For 11 crystals that contain chromium, the maximum atomic spin moment and formation energy given here were calculated with PBEsol, using VASP. The mean atomic mass is included for comparison. It follows from the formula and was not calculated.

| crystal | structure | max. spin moment of an atom (μB) | formation energy (eV/atom) | mean atomic mass (u) |
|---|---|---|---|---|
| V2MnCrO7 | C2 | 4.2 | -2.156 | 29 |
| CrIn2O4 | spinel | 3.4 | -1.429 | 49 |
| CrAl3O6 | R3 | 2.8 | -2.842 | 23 |
| CsCrF4 | P-62m | 2.8 | -2.755 | 43 |
| CrNiO3 | R3c | 2.3 | -1.474 | 32 |
| Hf3Nb2Cr3N8 | Pm | 2.3 | -1.253 | 62 |
| Hf2CrCN2 | P3m1 | 2.1 | -1.263 | 75 |
| Sr2CrCoO6 | P4/mmm | 1.9 | -2.178 | 38 |
| Ta2NbCrN4 | P3m1 | 1.4 | -1.041 | 70 |
| Cr3Ag2TeSeS5 | P3 | 0.7 | -0.474 | 62 |
| Cr3Ag2TeSe6 | P-62m | 0.6 | -0.279 | 81 |

As a rule, though with some exceptions, the crystals with the larger maximum atomic spin moments have the lower formation energies. For CrIn2O4 (maximum atomic spin moment 3.4 μB, formation energy -1.429 eV/atom) and Sr2CrCoO6 (maximum atomic spin moment 1.9 μB, formation energy -2.178 eV/atom), the tendency fails: the larger maximum atomic spin moment belongs to CrIn2O4, yet its formation energy is higher. The maximum atomic spin moment ranges from 0.6 μB for Cr3Ag2TeSe6 to 4.2 μB for V2MnCrO7. Among the 5 crystals that contain oxygen, the maximum atomic spin moment averages 2.9 μB, while the others average 1.6 μB.